For 7 films with (001) faces we calculated electron affinity, minimum direct gap and ionisation energy with revPBE, using Quantum ESPRESSO 7.5, and collected the results in the table. The crystal structures had been relaxed with PBEsol before these calculations.

```json
[
  {"crystal": "LaTaO4(001)", "crystal structure": "C2/m", "film": "14.2 Å", "electron affinity (eV)": 2.4, "minimum direct gap (eV)": 3.832, "ionisation energy (eV)": 6.0},
  {"crystal": "Mg2PbSe3(001)", "crystal structure": "–", "film": "9 Å, Mg at the surface", "electron affinity (eV)": 4.6, "minimum direct gap (eV)": 0.724, "ionisation energy (eV)": 5.0},
  {"crystal": "HfTiO4(001)", "crystal structure": "P-42_1m", "film": "18.5 Å", "electron affinity (eV)": 2.4, "minimum direct gap (eV)": 2.508, "ionisation energy (eV)": 4.8},
  {"crystal": "PbSe(001)", "crystal structure": "–", "film": "9 Å, Pb at the surface", "electron affinity (eV)": 3.5, "minimum direct gap (eV)": 0.878, "ionisation energy (eV)": 4.4},
  {"crystal": "CdSb(001)", "crystal structure": "Pbca", "film": "8.5 Å", "electron affinity (eV)": 3.6, "minimum direct gap (eV)": 0.825, "ionisation energy (eV)": 4.3},
  {"crystal": "Sr2PbSe3(001)", "crystal structure": "–", "film": "9 Å, Sr at the surface", "electron affinity (eV)": 2.7, "minimum direct gap (eV)": 1.336, "ionisation energy (eV)": 4.0},
  {"crystal": "Ba2PbSe3(001)", "crystal structure": "–", "film": "9 Å, Ba at the surface", "electron affinity (eV)": 2.2, "minimum direct gap (eV)": 1.358, "ionisation energy (eV)": 3.6}
]
```

Crystals with a larger electron affinity mostly have a smaller minimum direct gap. Compare LaTaO4(001) with Ba2PbSe3(001). With 2.4 eV, LaTaO4(001) has a larger electron affinity than Ba2PbSe3(001) (2.2 eV), and still its minimum direct gap of 3.832 eV is larger than that of Ba2PbSe3(001), which is 1.358 eV.